The table lists the density of states near the Fermi level, longitudinal speed of sound and linear thermal expansion coefficient at 300 K of 18 crystals that contain hafnium, calculated with PBEsol in VASP.

| crystal | DOS within 0.2 eV of the Fermi level (states/eV per atom) | longitudinal speed of sound (km/s) | linear thermal expansion at 300 K (×10⁻⁶/K) |
|---|---|---|---|
| HfSe (WC type) | 0.1 | 4.7 | 7.6 |
| Hf3TiC4 (Pm-3m) | 0.1 | 6.7 | 5.8 |
| ZrHf2C3 (Immm) | 0.1 | 6.8 | 5.3 |
| HfSiO (P4/nmm) | 0.2 | 6.0 | 11.3 |
| ZrHf2C2N (I4mm) | 0.2 | 6.9 | 5.5 |
| HfSi2 (Cmcm) | 0.2 | 5.8 | 8.3 |
| HfTa2C3 (I4/mmm) | 0.3 | 6.6 | 5.7 |
| Hf2NbC2N (I4mm) | 0.3 | 6.9 | 5.9 |
| HfAlAu2 (Heusler) | 0.3 | 3.7 | 11.4 |
| ZrHf3N4 (Pm-3m) | 0.3 | 6.4 | 6.1 |
| HfTa3C4 (P4/mmm) | 0.3 | 6.6 | 5.3 |
| Hf2TiN3 (P-3m1) | 0.3 | 6.7 | 6.5 |
| HfTi2N3 (I4/mmm) | 0.4 | 7.9 | 6.3 |
| HfTi2CN2 (I4/mmm) | 0.4 | 8.0 | 7.5 |
| Hf2Si (I4/mcm) | 0.4 | 5.0 | 6.9 |
| HfAl (Cmcm) | 0.6 | 5.0 | 8.3 |
| HfZn3 (Cu3Au type) | 0.6 | 4.3 | 13.3 |
| HfNiSn (half-Heusler) | 0.8 | 4.8 | 7.9 |

The longitudinal speed of sound ranges from 3.7 km/s for HfAlAu2 to 8.0 km/s for HfTi2CN2. The data show a general trend of longitudinal speed of sound falling with increasing linear thermal expansion coefficient at 300 K. HfTi2CN2 deviates from this trend: its linear thermal expansion coefficient at 300 K (7.5 ×10⁻⁶/K) exceeds that of HfTa3C4 (5.3 ×10⁻⁶/K), yet its longitudinal speed of sound (8.0 km/s) is higher than that of HfTa3C4 (6.6 km/s). A further deviation occurs for HfSiO and HfSe. With linear thermal expansion coefficient at 300 K values of 11.3 ×10⁻⁶/K and 7.6 ×10⁻⁶/K, HfSiO has the larger linear thermal expansion coefficient at 300 K, yet its longitudinal speed of sound (6.0 km/s) is higher than that of HfSe (4.7 km/s). HfSe and HfTi2CN2 have nearly equal linear thermal expansion coefficient at 300 K (7.6 ×10⁻⁶/K and 7.5 ×10⁻⁶/K) but clearly different longitudinal speed of sound (4.7 km/s and 8.0 km/s). The 4 crystals that contain titanium have a mean longitudinal speed of sound of 7.3 km/s, against 5.7 km/s for the remainder.